### Gold-doped crystals that contain oxygen: change in volume per atom and maximum gap near the Fermi level

The table covers 8 gold-doped crystals that contain oxygen. Each row gives change in volume per atom and maximum gap near the Fermi level as calculated with r2SCAN, using the unnamed plane-wave code.

| crystal | crystal structure | defect | change in volume (%) | max. gap near the Fermi level (eV) |
|---|---|---|---|---|
| Nb2O5 | C2/c | Au-doped, cell of 42 atoms | -0.7 | 1.72 |
| LiTaO3 | R3c | Au-doped, cell of 70 atoms | -0.3 | 2.20 |
| LiNbO3 | R3c | Au-doped, cell of 40 atoms | 3.2 | 2.59 |
| SiO2 | rutile | Au-doped, cell of 48 atoms | 3.6 | 3.53 |
| ZnO | wurtzite | Au-doped, cell of 36 atoms | 1.6 | 0.68 |
| Si2N2O | Cmc2_1 | Au-doped, cell of 40 atoms | 1.4 | 3.60 |
| BiFeO3 | R3c | Au-doped, cell of 40 atoms | 2.0 | 1.23 |
| Ti2MnNiO6 | R3 | Au-doped, cell of 40 atoms | 1.6 | 1.13 |

I see no clear relation between the change in volume per atom and the maximum gap near the Fermi level in this table. Of all the crystals here, Au-doped Si2N2O comes out with the largest maximum gap near the Fermi level (3.60 eV), while Au-doped ZnO has the smallest (0.68 eV).